We calculated the minimum direct gap, volume per atom and formation energy of 8 crystals that contain potassium. The method was PBE. The calculations ran in the unnamed plane-wave code. Note the difference between the columns. The mean atomic mass follows from the formula, not from the calculations.

```
crystal,structure,minimum direct gap (eV),volume per atom (Å³),formation energy (eV/atom),mean atomic mass (u)
KFeTe2,C2/c,0.42,33.81,-0.4720,87.5
K6BiSb,P-6m2,0.20,45.37,-0.3970,70.7
KHf2BiO6,Fm-3m,0.94,14.21,-2.4739,70.1
KLiPdBr4,Pmmm,0.95,31.09,-1.1127,67.4
KZr2BiO6,Fm-3m,0.87,14.44,-2.4231,52.7
KLiTa2O6,R32,2.56,12.34,-2.6135,50.4
KSrLaTeO6,F-43m,2.29,15.43,-1.9248,48.9
KLaTi2O6,Pmm2,2.52,12.35,-3.0429,37.0
```

The largest minimum direct gap in the table belongs to KLiTa2O6, at 2.56 eV. The smallest belongs to K6BiSb, at 0.20 eV. Compare the mean atomic mass with the minimum direct gap. Where the mean atomic mass is higher, the minimum direct gap tends to be smaller. An exception is KFeTe2. Its mean atomic mass of 87.5 u is higher than the 70.7 u of K6BiSb. Its minimum direct gap of 0.42 eV is larger than the 0.20 eV of K6BiSb. Averaged over the 5 crystals that contain oxygen, the minimum direct gap is 1.84 eV. Averaged over the others, it is 0.52 eV. Not every crystal here has been made. These calculations cannot tell which ones can be. Some are known only from calculations.